**Calculated maximum zone-centre phonon frequency without LO shift, elastic constant C33, elastic constant C11 and mean nearest-neighbour distance of crystals of three elements**

Consider 11 crystals of three elements. For each of them, maximum zone-centre phonon frequency without LO shift, elastic constant C33, elastic constant C11 and mean nearest-neighbour distance were calculated with PET-OMAD-S, using UPET, and the results are collected in the table.

\begin{tabular}{lrrrrr}
\hline
crystal & structure & max. phonon at Γ, no LO shift (cm⁻¹) & C33 (GPa) & C11 (GPa) & mean nearest-neighbour distance (Å) \\
\hline
WSeO6 & P4/mmm & 783.6 & 457.29 & 502.44 & 1.84 \\
ZrTaN2 & P-3m1 & 716.4 & 572.40 & 441.06 & 2.23 \\
WMoO6 & P6/mmm & 985.9 & 536.96 & 357.32 & 1.90 \\
MgZn2N2 & P-3m1 & 437.9 & 186.81 & 254.12 & 2.08 \\
Al4CuPt & R-3m & 291.9 & 184.95 & 165.09 & 2.50 \\
ZrTaCu2 & P-6m2 & 211.7 & 240.45 & 144.39 & 2.77 \\
LaCdGe & P6\_3mc & 214.1 & 67.62 & 133.13 & 2.82 \\
In3Au2Bi & R3m & 124.9 & 79.83 & 79.75 & 2.85 \\
RbInSe2 & R-3m & 183.6 & 68.23 & 61.20 & 2.94 \\
ZnIn2Se4 & I-4 & 213.3 & 48.12 & 46.31 & 2.50 \\
RbKH2 & R-3m & 655.6 & 19.90 & 24.49 & 2.87 \\
\hline
\end{tabular}

Elastic constant C11 and elastic constant C33 tend to move together here, a higher elastic constant C11 mostly coming with a higher elastic constant C33. WSeO6 runs against this trend. Its elastic constant C11 is higher than that of ZrTaN2 (502.44 GPa against 441.06 GPa), yet its elastic constant C33 is lower (457.29 GPa against 572.40 GPa). Among the crystals, 3 contain indium. Their mean elastic constant C33 is 65.39 GPa, while that of the others is 283.30 GPa.